## Computed band gap and effective electron mass of crystals that contain zinc

Using CP2K 2026.2 with PBEsol, we calculated the band gap and effective electron mass of 16 crystals that contain zinc, and the results are collected in the table. Before the calculations, each structure was relaxed with r2SCAN.

| crystal | band gap (eV) | electron mass (mₑ) |
|---|---|---|
| MgZn2CdO4 (R3m) | 0.3 | 0.10 |
| ZnCd6Te6Se (Cm) | 0.5 | 0.05 |
| Zn3HgS4 (P3m1) | 0.7 | 0.11 |
| Zn2CdSe3 (Cmc2_1) | 0.8 | 0.07 |
| ScZn3InO6 (R3m) | 1.0 | 0.25 |
| TiZnN2 (P3m1) | 1.0 | 1.56 |
| Zn8Se3S5 (P3m1) | 1.3 | 0.13 |
| Zn3Te2S (Cmc2_1) | 1.3 | 0.10 |
| Zn2CdS3 (Cmc2_1) | 1.6 | 0.15 |
| HfZn4SnO8 (P2/m) | 1.7 | 0.24 |
| Zn2SiSnO6 (P2_1/c) | 2.1 | 0.23 |
| ZnSiO3 (Imm2) | 2.5 | 0.33 |
| ZnCdSi4O10 (Amm2) | 2.6 | 0.41 |
| HfZn2SiO6 (R3) | 3.4 | 0.36 |
| Hf4ZnCdO10 (Amm2) | 3.6 | 0.50 |
| CaZnC2O6 (R-3) | 4.0 | 0.98 |

At 4.0 eV, the band gap of CaZnC2O6 is the largest listed. MgZn2CdO4 sits at the other end with 0.3 eV. Across the table, band gap mostly increases along with effective electron mass, so a larger effective electron mass tends to mean a larger band gap.

Consider TiZnN2 and Zn2SiSnO6. Although the effective electron mass of TiZnN2 is larger (1.56 mₑ against 0.23 mₑ), its band gap is smaller: 1.0 eV against 2.1 eV. ScZn3InO6 is another exception: its effective electron mass is larger than that of Zn2CdS3 (0.25 mₑ vs. 0.15 mₑ), yet its band gap is smaller (1.0 eV vs. 1.6 eV). Mean band gap: 2.9 eV for the 3 crystals that contain hafnium, 1.5 eV for the others.